Crystals that contain tellurium: band gaps

The band gaps below were calculated for 13 crystals that contain tellurium with vdW-DF3-opt2, using Quantum ESPRESSO 7.5. The structures were relaxed beforehand with r2SCAN, a different method. The mean atomic mass follows from the formula alone and was not calculated.

| crystal | mean atomic mass (u) | band gap (eV) |
|---|---|---|
| MgCdTe2 (R3m) | 98.0 | 1.205 |
| Al2CuAuTe4 (I-4) | 103.1 | 0.743 |
| Zn5Te4Se (R3m) | 91.6 | 0.569 |
| TlAgTe (Pnma) | 146.6 | 0.545 |
| ZnCd2Te3 (P3m1) | 112.2 | 0.524 |
| Al3InCu2Au2Te8 (C2) | 108.6 | 0.429 |
| TlAgTe (P4/nmm) | 146.6 | 0.356 |
| TlAgTe (Cmcm) | 146.6 | 0.310 |
| ZnCd4Te4Se (R3m) | 110.4 | 0.273 |
| Cd5Te4Se (R3m) | 115.1 | 0.228 |
| Hg5Te4Se (R3m) | 159.2 | 0.000 |
| AlIn3Cu2Au2Te8 (C2) | 119.6 | 0.000 |
| TlAgTe (P-6m2) | 146.6 | 0.000 |

Down the group, the band gap falls step by step: Zn5Te4Se 0.569 eV, Cd5Te4Se 0.228 eV, Hg5Te4Se 0.000 eV. Where the band gap is larger, the mean atomic mass is usually lower. Compare TlAgTe (Pnma) and ZnCd4Te4Se: the band gap of TlAgTe (Pnma) is larger (0.545 eV against 0.273 eV), but its mean atomic mass is higher (146.6 u against 110.4 u).